The table below lists the lattice parameter c, lattice parameter b, density and mean nearest-neighbour distance of 9 crystals of space group Ibam, all calculated with PET-OMat-S+D3(BJ) in UPET.

| crystal | c (Å) | b (Å) | density (g/cm³) | mean nearest-neighbour distance (Å) |
|---|---|---|---|---|
| SiSe2 | 5.821 | 9.521 | 3.804 | 2.30 |
| BeCl2 | 5.179 | 9.784 | 2.022 | 2.03 |
| SiS2 | 5.513 | 9.860 | 2.146 | 2.14 |
| BeBr2 | 5.503 | 10.404 | 3.548 | 2.19 |
| Na2CaSe2 | 7.164 | 10.607 | 2.816 | 2.80 |
| Na2MgSe2 | 6.215 | 11.294 | 3.105 | 2.67 |
| Na2ZnSe2 | 6.034 | 11.567 | 3.914 | 2.64 |
| Na3AlP2 | 5.951 | 13.185 | 2.070 | 2.61 |
| Cs2MnS2 | 6.425 | 13.824 | 3.955 | 2.86 |

If the crystals are compared in pairs, the one with the larger mean nearest-neighbour distance mostly has the larger lattice parameter c too. The trend does not hold for BeBr2 and SiS2. With 2.19 Å, BeBr2 has the larger mean nearest-neighbour distance (against 2.14 Å for SiS2), but its lattice parameter c is smaller: 5.503 Å against 5.513 Å.